We calculated minimum direct gaps for 8 crystals of space group P2_1/c that contain oxygen. The runs used LDA in SIESTA. Results are in the table. All geometries come from a prior relaxation with r2SCAN. Unlike the other columns, mean atomic mass is not a calculated value. It is set by the formula.

```
crystal,minimum direct gap (eV),mean atomic mass (u)
Sr2TaInO6,4.1,57
ZrO2,3.5,41
Sr2ZrHfO6,3.8,54
Ba2Bi2O5,2.0,86
NaHSeO4,3.6,24
HfO2,3.9,70
K6Si2O7,3.5,27
MgSc2GeO6,4.3,28
```

The minimum direct gap ranges from 2.0 eV for Ba2Bi2O5 to 4.3 eV for MgSc2GeO6. Knowing the mean atomic mass of a crystal in this table does not help predict its minimum direct gap.